For 9 crystals of space group P-3m1 I give here the volumes per atom. The values come from my own calculations with PBE, run in VASP 6.6.1. Mean atomic masses are taken from the formula of each crystal. They are not calculated results.

```
crystal      volume per atom (Å³)  mean atomic mass (u)
Co2PtSi6                     13.9                 53.50
SrAu2SnO4                    18.0                 83.03
AlGaAu2O4                    12.0                 69.33
K2PdC2                       24.7                 41.73
ZrHfW2N4                     11.1                 86.68
NaCu4O4                      13.1                 37.91
Zn2Co3Sn                     13.0                 71.04
SnPb2S3                      26.4                104.88
Ti3Nb3Al2C4                  13.2                 43.69
```

I find the largest volume per atom for SnPb2S3 and the smallest for ZrHfW2N4, at 26.4 Å³ and 11.1 Å³ respectively. Between mean atomic mass and volume per atom there is no evident link in these data.